## Degree of spin polarisation near the Fermi level and density of states near the Fermi level for a set of crystals of two elements

The calculations used LDA (VWN) in FLEUR MaX-R8.1 and cover 18 crystals of two elements. For each, the table gives the degree of spin polarisation near the Fermi level and density of states near the Fermi level. The crystal structures had been relaxed beforehand with a different method, PBEsol.

```
crystal   structure  degree of spin polarisation (%)  DOS within 0.2 eV of the Fermi level (states/eV per atom)
MnAl3    Cu3Au type                             39.4                                                        0.6
FePd         P4/mmm                             58.4                                                        0.6
Fe7Mo         Im-3m                              9.3                                                        0.7
FePt           R-3m                             46.1                                                        0.8
CrB2         P6/mmm                             39.5                                                        0.9
Co3Pd2         C2/m                             71.5                                                        1.0
Fe7Ru         Im-3m                             39.6                                                        1.1
CoAg2        I4/mmm                             75.5                                                        1.1
CoNi         P4/mmm                             71.0                                                        1.2
TiAg      CsCl type                              1.0                                                        1.3
Fe3W     Cu3Au type                             26.1                                                        1.3
Ni2Cu        I4/mmm                             68.0                                                        1.4
NiPt3    Cu3Au type                             41.5                                                        1.6
LaCo5        P6/mmm                             75.3                                                        1.7
YCo5         P6/mmm                             68.5                                                        1.7
CoRu2          Fmmm                             19.0                                                        1.8
CuRh2        I4/mcm                              6.5                                                        2.1
ErMg      CsCl type                             85.1                                                        6.0
```

The density of states near the Fermi level does not follow the degree of spin polarisation near the Fermi level in any clear way here.